**A table of degree of spin polarisation near the Fermi level and maximum atomic spin moment for crystals that contain aluminium**

The table below lists the degree of spin polarisation near the Fermi level and maximum atomic spin moment of 7 crystals that contain aluminium, and every value in it was calculated with PBEsol in Quantum ESPRESSO 7.5.

```
crystal,degree of spin polarisation (%),max. spin moment of an atom (μB)
Li2AlNiO4 (C2/m),99.85,0.739
AlCoNi (I4mm),58.85,0.743
AlCoCu2 (R3m),47.38,1.133
Mn3Al4 (Immm),38.10,2.443
Al2FeIr (Heusler),29.53,0.234
Al3Co (P-6m2),12.44,0.455
MnAl5Co2NiPt (Pm),7.03,1.145
```

Knowing the maximum atomic spin moment of a crystal in this table does not tell us much about its degree of spin polarisation near the Fermi level, since the two show no clear relation here. Of all the crystals listed, Mn3Al4 has the largest maximum atomic spin moment (2.443 μB) and Al2FeIr the smallest (0.234 μB). The maximum atomic spin moment of AlCoCu2 (1.133 μB) is almost equal to that of MnAl5Co2NiPt (1.145 μB), and yet their values of degree of spin polarisation near the Fermi level are clearly apart: 47.38 % for AlCoCu2 and 7.03 % for MnAl5Co2NiPt.